## Results for crystals of three elements: volume per atom and density

For 6 crystals of three elements, the volume per atom and density were calculated with PBE. The calculations were performed with VASP, and the results are collected in the table. The mean atomic mass is not a calculated quantity. It follows directly from the chemical formula.

<table>
<tr><th>crystal</th><th>structure</th><th>volume per atom (Å³)</th><th>density (g/cm³)</th><th>mean atomic mass (u)</th></tr>
<tr><td>La2SiF</td><td>P4/nmm</td><td>31.41</td><td>4.29</td><td>81.2</td></tr>
<tr><td>ZrSn2S3</td><td>R-3m</td><td>23.89</td><td>4.92</td><td>70.8</td></tr>
<tr><td>Mg3Sn3N</td><td>P3m1</td><td>21.24</td><td>4.95</td><td>63.3</td></tr>
<tr><td>Be2Cd2S</td><td>I4/mmm</td><td>18.62</td><td>4.90</td><td>55.0</td></tr>
<tr><td>ZrNb2N3</td><td>P3m1</td><td>14.09</td><td>6.26</td><td>53.2</td></tr>
<tr><td>ScAl3N3</td><td>Cm</td><td>13.27</td><td>3.00</td><td>24.0</td></tr>
</table>

The highest density in the table is found for ZrNb2N3, at 6.26 g/cm³, and the lowest for ScAl3N3, at 3.00 g/cm³. A systematic dependence of the density on the volume per atom cannot be identified from these data. The density in g/cm³ is calculated as 1.6605 times the ratio of the mean atomic mass, in u, to the volume per atom, in Å³.